The table lists elastic constant C13, elastic constant C11, maximum zone-centre phonon frequency without LO shift and Poisson's ratio for 17 crystals of three elements, calculated with rVV10 in the unnamed plane-wave code.

```
crystal            C13 (GPa)  C11 (GPa)  max. phonon at Γ, no LO shift (cm⁻¹)  Poisson's ratio
Mo4Te7Se (P3m1)         14.4     118.39                                292.92             0.23
MoTeSe (P-6m2)          14.5     136.72                                315.92             0.24
WMoSe4 (P-6m2)          14.1     168.62                                329.56             0.24
Sc2Te2Se (R-3m)         15.1      80.19                                252.00             0.24
TiNbSe (P4/nmm)         27.9     195.43                                246.01             0.25
TiInP2 (P4/mmm)         44.1     183.80                                286.72             0.27
TiMoTe4 (P-6m2)         17.0      90.71                                268.78             0.28
YInP2 (P4/mmm)          39.7     131.98                                258.01             0.28
AlGeTe3 (P-31m)         10.9      82.76                                266.10             0.29
Cu2GeCl6 (R-3)           6.9      52.06                                275.69             0.30
InGeTe3 (R-3)           13.8      63.55                                256.48             0.30
Al2Cd2Se5 (P-3m1)       20.7      78.94                                433.65             0.31
Zr2Te3Se (P3m1)         15.1      82.23                                219.16             0.32
ZrCu2Cl6 (R-3)           8.8      41.38                                307.54             0.32
ZnPbS2 (P6_3mc)         25.8      73.84                                331.32             0.34
AlSnTe3 (P-31m)         10.3      72.28                                249.28             0.37
MgSc2Se4 (R-3m)         25.5      54.95                                341.85             0.38
```

The highest elastic constant C11 belongs to TiNbSe (195.43 GPa), the lowest to ZrCu2Cl6 (41.38 GPa). By and large, the crystals with the higher Poisson's ratio are those with the lower elastic constant C11. Compare YInP2 with Sc2Te2Se. With 0.28, YInP2 has the higher Poisson's ratio (against 0.24), yet its elastic constant C11 of 131.98 GPa is higher than the 80.19 GPa of Sc2Te2Se.